In this exercise we work with 11 crystals of space group P-3m1, whose density and volume per atom were computed at the PBE level in the unnamed code. The mean atomic mass is not a calculated result: it follows directly from the formula.

```
crystal   density (g/cm³)  volume per atom (Å³)  mean atomic mass (u)
C                   3.498                   5.7                  12.0
Li3P2               1.744                  15.8                  16.6
Si2As3              3.495                  26.7                  56.2
Ni3F2               5.820                  12.2                  42.8
Ru3B2               9.477                  11.4                  65.0
Sc2GaN3             5.125                  10.9                  33.6
Bi2Se5              5.836                  33.0                 116.1
Al                  2.713                  16.5                  27.0
P3O2                2.367                  17.5                  25.0
LaAl2Sb2            5.152                  28.1                  87.3
Ba2Hf2O             8.002                  26.9                 129.5
```

- Of all entries, Ru3B2 shows the highest density (9.477 g/cm³), while Li3P2 shows the lowest (1.744 g/cm³).
- If the rows are compared pairwise, the one with the higher mean atomic mass usually also has the higher density.
- Compare Si2As3 with Sc2GaN3. With 56.2 u against 33.6 u, Si2As3 has the higher mean atomic mass, and still its density is lower: 3.495 g/cm³ against 5.125 g/cm³.
- Although its atoms are heavier, Si2As3 is the less dense of the two. The reason is that they take up more room: the volume per atom is 26.7 Å³ for Si2As3 against 10.9 Å³ for Sc2GaN3, and density is the mean atomic mass divided by the volume per atom.